Table of band gap and Poisson's ratio for crystals that contain lithium

The table lists the band gap and Poisson's ratio of 11 crystals that contain lithium, calculated with PBEsol in VASP.

```
crystal,band gap (eV),Poisson's ratio
Na3Li (Fm-3m),0.000,0.346
LiS3I (P6_3),1.739,0.324
Li3InCo2O6 (C2/m),0.929,0.305
LiLuCu2 (Heusler),0.000,0.478
Li2GaRh (F-43m),0.000,0.313
Li3HF2 (C2/c),6.126,0.175
LiNi2Ge (Heusler),0.000,0.354
LiHg (CsCl type),0.000,0.285
LiAlCd2Te4 (I-42m),1.541,0.330
Li2HfN2 (P-3m1),1.849,0.161
NaLi3Cl4 (Pm-3m),5.818,0.237
```

As a tendency, the Poisson's ratio is lower in those crystals whose band gap is larger. The tendency does not hold for LiAlCd2Te4 and LiHg. Although LiAlCd2Te4 has a larger band gap (1.541 eV, compared with 0.000 eV), its Poisson's ratio is higher: 0.330 against 0.285. With 0.478, LiLuCu2 has the highest Poisson's ratio of all, while the Poisson's ratio of Li2HfN2, 0.161, is the lowest in the table.